Table below has 10 crystals of two elements. Columns: shear modulus, density and volume per atom. All values calculated with PET-OMAD-S in UPET.

| crystal | shear modulus (GPa) | density (g/cm³) | volume per atom (Å³) |
|---|---|---|---|
| PtRh (P4/mmm) | 127.1 | 17.4 | 14.192 |
| BAs (zinc blende) | 107.7 | 5.2 | 13.633 |
| CdCu5 (P6/mmm) | 47.2 | 8.8 | 13.530 |
| Nb2Mo (Fmmm) | 44.2 | 9.3 | 16.730 |
| LiH (rock salt) | 37.6 | 0.8 | 7.799 |
| TeSe (P4/mmm) | 17.6 | 6.5 | 26.248 |
| MgTe (R3m) | 10.8 | 3.8 | 33.338 |
| TlCl (rock salt) | 6.1 | 6.3 | 31.712 |
| SiGe2 (fluorite) | 5.3 | 5.0 | 19.066 |
| Rb3As (P6_3/mmc) | 5.0 | 3.3 | 41.795 |

Volume per atom and shear modulus tend to move in opposite directions here. There are exceptions. PtRh is an exception with respect to LiH. Its volume per atom is larger (14.192 Å³ against 7.799 Å³), but its shear modulus is higher (127.1 GPa against 37.6 GPa). MgTe and SiGe2 are another exception. MgTe has the larger volume per atom (33.338 Å³ against 19.066 Å³), but its shear modulus is higher (10.8 GPa against 5.3 GPa).